Table of band gap and ionisation energy for films with (10-10) faces

The table lists the band gap and ionisation energy of 11 films with (10-10) faces, calculated with r2SCAN in the unnamed code.

| crystal | crystal structure | film | band gap (eV) | ionisation energy (eV) |
|---|---|---|---|---|
| GeC(10-10) | wurtzite | 8.4 Å, H-capped | 3.1 | 4.54 |
| SiC(10-10) | wurtzite | 21.4 Å, H-capped | 2.8 | 5.09 |
| In2S3(10-10) | R-3c | 5.7 Å | 2.3 | 6.77 |
| Mg2Zn3CdO6(10-10) | P31m | 5.0 Å | 2.3 | 5.95 |
| Zn2CdSe3(10-10) | P6_3mc | 10.6 Å | 1.8 | 5.81 |
| MgTe(10-10) | NiAs type | 14.5 Å | 1.7 | 5.95 |
| Ga2InP3(10-10) | P6_3mc | 6.8 Å | 1.5 | 5.32 |
| ZnO(10-10) | wurtzite | 14.2 Å | 1.2 | 5.87 |
| Ge3Sn(10-10) | P-3m1 | 7.2 Å, H-capped | 0.8 | 4.54 |
| In6PN5(10-10) | P31m | 10.9 Å | 0.6 | 5.07 |
| GaIn5N6(10-10) | P31m | 5.2 Å | 0.5 | 5.13 |

GeC(10-10) has the largest band gap in the table, 3.1 eV, and GaIn5N6(10-10) has the smallest band gap, 0.5 eV. The band gap does not follow the ionisation energy in any clear way here. Mg2Zn3CdO6(10-10) and ZnO(10-10) share almost the same ionisation energy (5.95 eV and 5.87 eV). The band gap still differs clearly, 2.3 eV for Mg2Zn3CdO6(10-10) against 1.2 eV for ZnO(10-10).